This entry covers 7 crystals that contain hafnium. Their mean nearest-neighbour distance and minimum direct gap come from OFR2 calculations run in VASP.

| crystal | mean nearest-neighbour distance (Å) | minimum direct gap (eV) |
|---|---|---|
| HfSe2 (Pca2_1) | 2.62 | 1.241 |
| HfS2 (Pca2_1) | 2.51 | 1.557 |
| HfSiO4 (I4_1/amd) | 1.71 | 5.868 |
| HfAlAu (half-Heusler) | 2.69 | 0.865 |
| Hf4PdPt3Ge4 (P-43m) | 2.63 | 0.965 |
| HfZn2SiO6 (R3) | 1.86 | 3.554 |
| HfO2 (Pca2_1) | 2.05 | 4.672 |

The mean nearest-neighbour distance mostly falls as the minimum direct gap rises. HfO2 and HfZn2SiO6 go against this: HfO2 has a minimum direct gap of 4.672 eV and HfZn2SiO6 one of 3.554 eV, but the mean nearest-neighbour distance is 2.05 Å for HfO2 and 1.86 Å for HfZn2SiO6, so that of HfO2 is larger. Splitting the table helps here: 3 crystals contain oxygen, with a mean minimum direct gap of 4.698 eV, against 1.157 eV for the others.